Using VASP with r2SCAN, the elastic constant C11, formation energy and estimated Vickers hardness were calculated for 9 crystals of two elements, and the table below presents them side by side. The mean atomic mass requires no calculation of the crystal at all, since it follows from the formula.

```
crystal  structure  mean atomic mass (u)  C11 (GPa)  formation energy (eV/atom)  estimated Vickers hardness (GPa)
Si5C          P3m1                    25        190                      0.2646                              11.1
AlP       wurtzite                    29        166                     -0.7432                               7.6
Si3Ge        P-4m2                    39        188                      0.0138                               9.9
Si2Ge         P3m1                    43        186                      0.0258                              10.0
SiGe          R-3m                    50        178                      0.0177                               9.6
Si2Sn        I-4m2                    58        144                      0.1508                               7.4
Ge7C         P-43m                    65        145                      0.3060                               9.0
SiGe7        P-43m                    67        133                      0.0066                               8.7
InAs          Pa-3                    95         97                     -0.2707                               4.7
```

A general trend links the two properties, in that a higher estimated Vickers hardness usually comes with a higher elastic constant C11. A counterexample is provided by Si2Ge, whose estimated Vickers hardness of 10.0 GPa is higher than the 9.9 GPa of Si3Ge, while its elastic constant C11 (186 GPa) is nevertheless lower than the 188 GPa of Si3Ge.